## Computed electron affinity, ionisation energy and minimum direct gap for films with (110) faces

The following 7 films with (110) faces are shown with electron affinity, ionisation energy and minimum direct gap. The calculations used rev-vdW-DF2 and were run in CP2K. The crystal structures used here were relaxed beforehand with r2SCAN.

```
crystal        crystal structure    film  electron affinity (eV)  ionisation energy (eV)  minimum direct gap (eV)
SrSe(110)              rock salt  13.2 Å                    2.59                    4.27                     1.68
TaC(110)             zinc blende   6.8 Å                    4.32                    4.52                     0.24
ZnSnSb2(110)               I-42d   4.5 Å                    4.29                    4.85                     0.83
Si2GeC(110)                I-42d   3.5 Å                    4.39                    5.12                     1.12
CsYHgSe3(110)               Cmcm  12.2 Å                    3.30                    5.21                     1.92
Cs2YAgF6(110)              Fm-3m  10.0 Å                    3.55                    5.90                     2.37
SiO2(110)                 C222_1   4.3 Å                    3.03                    8.50                     5.47
```

SiO2(110) has the highest ionisation energy in the table, 8.50 eV. SrSe(110) has the lowest ionisation energy, 4.27 eV. Most pairs of crystals follow one pattern. The one with the higher ionisation energy also has the larger minimum direct gap. An exception is ZnSnSb2(110). It has a higher ionisation energy than SrSe(110) (4.85 eV and 4.27 eV), yet a smaller minimum direct gap (0.83 eV and 1.68 eV).